Crystals that contain indium: maximum zone-centre phonon frequency without LO shift and volume per atom

Below are 14 crystals that contain indium. The maximum zone-centre phonon frequency without LO shift and volume per atom shown for them are HSE06 results from the unnamed code.

```
crystal        structure  max. phonon at Γ, no LO shift (cm⁻¹)  volume per atom (Å³)
In2CdSiO6            R-3                                745.74                  11.3
In5Ag             P4/mmm                                108.85                  24.8
In2Cu             I4/mcm                                169.17                  20.0
AlIn3N4            P-43m                                653.17                  14.0
Zr3In             I4/mmm                                210.90                  22.5
In4C3               R-3m                                554.81                  16.8
AgInTe2            I-42d                                165.24                  34.2
NbInO4              P2/c                                824.89                  12.0
InNiSn      half-Heusler                                179.06                  19.5
InNi2Au           P4/mmm                                218.85                  14.4
In2Ir             I4/mcm                                207.88                  20.2
AlGaIn2Se4         I-42m                                376.61                  26.2
GaIn3N4            P-43m                                624.32                  14.4
InPd2Sn           P4/mmm                                171.04                  18.6
```

The maximum zone-centre phonon frequency without LO shift and the volume per atom tend to go opposite ways. A higher maximum zone-centre phonon frequency without LO shift usually comes with a smaller volume per atom. There can be exceptions. Compare AlGaIn2Se4 with InPd2Sn. The maximum zone-centre phonon frequency without LO shift is 376.61 cm⁻¹ for AlGaIn2Se4 and 171.04 cm⁻¹ for InPd2Sn. The volume per atom is 26.2 Å³ for AlGaIn2Se4 and 18.6 Å³ for InPd2Sn. So here the trend breaks, since the volume per atom of AlGaIn2Se4 is larger. In the table, AgInTe2 has the largest volume per atom. That value is 34.2 Å³. At the other end sits In2CdSiO6, with 11.3 Å³.